The table lists the lattice parameter a, density and formation energy of 8 crystals of space group Pm-3m that contain selenium. All values were calculated with AM05 in VASP 6.6.1.

| crystal | a (Å) | density (g/cm³) | formation energy (eV/atom) |
|---|---|---|---|
| Hg4Se3S | 5.64 | 9.92 | -0.052 |
| Pb4Se3S | 6.07 | 8.16 | -0.529 |
| SnPb3Se4 | 6.09 | 7.77 | -0.497 |
| Cd4Se3S | 5.60 | 6.81 | -0.444 |
| Sn3PbSe4 | 6.00 | 6.76 | -0.443 |
| AlIn3Se4 | 5.74 | 6.04 | -0.370 |
| Sn4Se3S | 5.91 | 5.98 | -0.416 |
| Ge4Se3S | 5.52 | 5.53 | -0.211 |

Where the lattice parameter a is larger, the formation energy is usually lower. The tendency does not hold for AlIn3Se4 and Cd4Se3S. With 5.74 Å, AlIn3Se4 has a larger lattice parameter a than Cd4Se3S (5.60 Å), while its formation energy, -0.370 eV/atom, is higher than that of Cd4Se3S (-0.444 eV/atom). Along Ge4Se3S -0.211 eV/atom, Sn4Se3S -0.416 eV/atom, Pb4Se3S -0.529 eV/atom, where only one element changes down its group, the formation energy drops step by step.